**Table of minimum direct gap and volume per atom for crystals of space group Cm**

This table covers 13 crystals of space group Cm. Its columns give the minimum direct gap and volume per atom. The numbers come from PBE calculations run in VASP 6.6.1.

\begin{tabular}{lrr}
\hline
crystal & minimum direct gap (eV) & volume per atom (Å³) \\
\hline
Al4GaBN6 & 3.46 & 10.0 \\
Al3InN4 & 2.14 & 11.9 \\
HfTi2GeO8 & 2.53 & 12.2 \\
Al2WSnO8 & 2.08 & 12.2 \\
MgZn5O6 & 1.07 & 12.4 \\
ScAl3In4N8 & 0.98 & 13.7 \\
Si3Ge3SnC & 0.26 & 20.1 \\
AlGaIn3P5 & 1.00 & 24.0 \\
K2Na3Ag3Se4 & 0.98 & 29.0 \\
GeSn2Te2Se & 0.39 & 29.9 \\
HfGeSn2As4 & 0.69 & 30.0 \\
ZnCd3Te2Se2 & 0.40 & 31.1 \\
TaNbSe5 & 0.69 & 32.2 \\
\hline
\end{tabular}

The volume per atom and the minimum direct gap tend to move in opposite directions. Where the volume per atom is larger, the minimum direct gap is usually smaller. A few crystals may not follow this. Here is one exception. The volume per atom of HfGeSn2As4 is 30.0 Å³, and that of Si3Ge3SnC is 20.1 Å³. So HfGeSn2As4 has the larger volume per atom. But the minimum direct gap of HfGeSn2As4 is larger: 0.69 eV, compared with 0.26 eV for Si3Ge3SnC. TaNbSe5 and GeSn2Te2Se give a further exception. Look first at the volume per atom. TaNbSe5 has 32.2 Å³, and GeSn2Te2Se has 29.9 Å³. Now look at the minimum direct gap. TaNbSe5 has 0.69 eV, and GeSn2Te2Se has 0.39 eV. So the minimum direct gap of TaNbSe5 is larger, even though its volume per atom is larger. Let us compare averages. The 3 crystals that contain nitrogen have a mean minimum direct gap of 2.19 eV. The rest have a mean minimum direct gap of 1.01 eV. Volumes from PBE tend to be a little too large. As a result, the densities come out a little too low.